# Films with (100) faces that contain germanium, with calculated density of states near the Fermi level and work function

This table lists the density of states near the Fermi level and work function of 9 films with (100) faces that contain germanium. All values were calculated with PBE in CP2K 2026.2. The atomic positions and cell shapes were taken from a prior relaxation with PBEsol.

| crystal | crystal structure | film | DOS within 0.2 eV of the Fermi level (states/eV per atom) | work function (eV) |
|---|---|---|---|---|
| MoSiGe(100) | I4mm | 8.1 Å | 0.628 | 4.8 |
| NiGe(100) | Pnma | 7.9 Å | 0.568 | 4.7 |
| CoMoGe2(100) | P2_1 | 14.5 Å | 0.524 | 4.7 |
| WSiGe(100) | C2/m | 8.3 Å | 0.524 | 4.6 |
| VMoGe4(100) | P2_1/m | 18.9 Å | 0.628 | 4.6 |
| CoPdGe2(100) | Pmn2_1 | 5.1 Å | 0.706 | 4.5 |
| TiSiGe(100) | C2/c | 4.2 Å | 0.655 | 4.4 |
| HfPtGe2(100) | Pmn2_1 | 7.6 Å | 0.545 | 4.4 |
| TiNbSi3Ge(100) | C2 | 8.4 Å | 0.563 | 4.3 |

The work function ranges from 4.3 eV for TiNbSi3Ge(100) to 4.8 eV for MoSiGe(100). In this table the work function and the density of states near the Fermi level show no clear relation.